Calculated values of band gaps for 11 crystals of space group Cmm2 that contain oxygen are collected in the table. The calculations used r2SCAN in VASP 6.6.1. All structures come from an earlier relaxation with PBEsol, a different method. The mean atomic mass needs no calculation of the crystal, since the formula fixes it.

```
crystal     band gap (eV)  mean atomic mass (u)
Ti2NbVO8             0.00                 30.63
ZrHfTi2O8            2.76                 41.12
Ba3HfTi2O9           2.68                 55.35
YScSi3N4O3           2.93                 26.85
ZrTi2GeO8            2.09                 32.30
RhWMo2O8             0.00                 50.55
HfTi2NbO8            0.00                 41.26
HfSiSn2O8            2.68                 47.67
ZrTi2Pb3O9           2.47                 63.50
TiSiSn2O8            2.42                 36.78
Ti2TaVO8             0.00                 37.97
```

The mean atomic mass does not follow the band gap in any clear way across these crystals. A mean band gap of 2.68 eV belongs to the 3 crystals that contain silicon. For the remaining crystals it is 1.25 eV.